# Calculated elastic constant C13, maximum zone-centre phonon frequency without LO shift, elastic constant C11 and elastic constant C33 of crystals of two elements

Calculations with rev-vdW-DF2 in Quantum ESPRESSO 7.5 gave the elastic constant C13, maximum zone-centre phonon frequency without LO shift, elastic constant C11 and elastic constant C33 of 9 crystals of two elements. The table shows the results.

\begin{tabular}{lrrrrr}
\hline
crystal & structure & C13 (GPa) & max. phonon at Γ, no LO shift (cm⁻¹) & C11 (GPa) & C33 (GPa) \\
\hline
PCl3 & P6\_3 & 6 & 474 & 12.2 & 8.9 \\
LiCl & I4/mmm & 0 & 274 & 71.2 & 16.5 \\
PbO & P4/nmm & 15 & 395 & 64.6 & 18.9 \\
HgCl2 & R-3m & 12 & 208 & 37.4 & 22.4 \\
BP & P6\_3/mmc & -1 & 963 & 401.8 & 30.0 \\
BN & P6\_3/mmc & -3 & 1349 & 874.7 & 34.6 \\
ZrS2 & CdI2 type & 8 & 319 & 134.3 & 38.3 \\
ZrSe2 & CdI2 type & 8 & 243 & 110.8 & 38.5 \\
BN & wurtzite & 57 & 1116 & 931.0 & 1021.6 \\
\hline
\end{tabular}

The elastic constant C11 and the elastic constant C33 tend to rise together. A higher elastic constant C11 usually goes with a higher elastic constant C33. An exception is LiCl. Its elastic constant C11 of 71.2 GPa is higher than the 37.4 GPa of HgCl2. Its elastic constant C33 of 16.5 GPa is lower than the 22.4 GPa of HgCl2.

BP and ZrSe2 are another exception. BP has the higher elastic constant C11, with 401.8 GPa against 110.8 GPa. Yet its elastic constant C33 is lower than that of ZrSe2, with 30.0 GPa against 38.5 GPa. Of all crystals here, BN (wurtzite) has the highest elastic constant C11, with 931.0 GPa. At the other end is PCl3, with 12.2 GPa.